**Crystals with the rock-salt structure: lattice parameter a and Debye temperature**

The table below gives lattice parameter a and Debye temperature for 12 crystals with the rock-salt structure, calculated with LDA using SIESTA 5.4.2. No calculation went into the mean atomic mass. It is derived from the formula of each crystal.

| crystal | mean atomic mass (u) | a (Å) | elastic Debye temperature (K) |
|---|---|---|---|
| CO | 14 | 3.8936 | 1033.86 |
| CrN | 33 | 4.0038 | 677.62 |
| TiN | 31 | 4.1843 | 977.04 |
| TiC | 30 | 4.2696 | 964.10 |
| TaN | 97 | 4.3481 | 437.96 |
| NbN | 53 | 4.3662 | 637.02 |
| HfC | 95 | 4.5752 | 559.99 |
| InN | 64 | 4.6282 | 515.22 |
| BaO | 77 | 5.4569 | 316.91 |
| SiSn | 73 | 5.5810 | 258.78 |
| HgTe | 164 | 5.8945 | 171.48 |
| SnBi | 164 | 6.2309 | 174.78 |

The highest Debye temperature here is that of CO, 1033.86 K, and the lowest is that of HgTe, 171.48 K. Across the table, a larger lattice parameter a tends to go with a lower Debye temperature. HfC and TaN are an example where the tendency fails: the lattice parameter a of HfC is larger (4.5752 Å against 4.3481 Å), and still its Debye temperature, 559.99 K, is higher than the 437.96 K found for TaN. The mean Debye temperature is 852.65 K among the 3 crystals that contain carbon and 462.98 K among the others.